## Calculated transverse speed of sound, elastic constant C11 and lattice parameter c of crystals of space group I-42d that contain tellurium

The following table holds the transverse speed of sound, elastic constant C11 and lattice parameter c of 7 crystals of space group I-42d that contain tellurium. All values come from calculations with LDA in SIESTA 5.4.2.

| crystal | transverse speed of sound (km/s) | C11 (GPa) | c (Å) |
|---|---|---|---|
| MgCdTe2 | 1.6 | 53.16 | 12.8057 |
| AgInTe2 | 1.6 | 64.63 | 12.6657 |
| TlCuTe2 | 1.5 | 62.32 | 12.5425 |
| GaAuTe2 | 1.6 | 78.06 | 12.1916 |
| AlAuTe2 | 1.6 | 79.08 | 12.1700 |
| GaAgTe2 | 1.7 | 75.42 | 12.0632 |
| AlAgTe2 | 1.8 | 75.08 | 12.0286 |

- The lattice parameter c is largest for MgCdTe2, at 12.8057 Å, and smallest for AlAgTe2, at 12.0286 Å.
- Sorting by lattice parameter c, we find that the transverse speed of sound mostly falls as the lattice parameter c rises.
- A case that does not fit is the comparison of MgCdTe2 (lattice parameter c 12.8057 Å, transverse speed of sound 1.6 km/s) with TlCuTe2 (lattice parameter c 12.5425 Å, transverse speed of sound 1.5 km/s), where the larger lattice parameter c is accompanied by a higher transverse speed of sound.